Crystals of 5 elements: band gap and formation energy

The table below lists the band gap and formation energy of 8 crystals of 5 elements, all calculated with PBE in CP2K 2026.2.

```
crystal	structure	band gap (eV)	formation energy (eV/atom)
NbWMo2Si4Ge4	P1	0.00	-0.2636
MgZnCd6Hg2Te10	Pm	0.27	-0.4288
ZrHf2Ti3C2N4	Amm2	0.00	-1.5310
ZrHfW2N4O4	Cm	1.25	-1.7741
Hf4As2BrClO4	P1	1.18	-2.2255
Li2Sc2SiGe3O12	P1	3.82	-2.3453
SrZrTiPbO6	Pm	2.72	-2.7880
BaSrZrHfO6	I-4	3.55	-3.3579
```

The formation energy and the band gap are broadly linked in an inverse way, in that crystals with a higher formation energy mostly show a smaller band gap. The tendency does not hold everywhere. Compared with ZrHf2Ti3C2N4, MgZnCd6Hg2Te10 has a higher formation energy (−0.4288 eV/atom against −1.5310 eV/atom) but a larger band gap (0.27 eV against 0.00 eV). The 5 crystals that contain oxygen have a mean band gap of 2.50 eV, while the rest average 0.09 eV.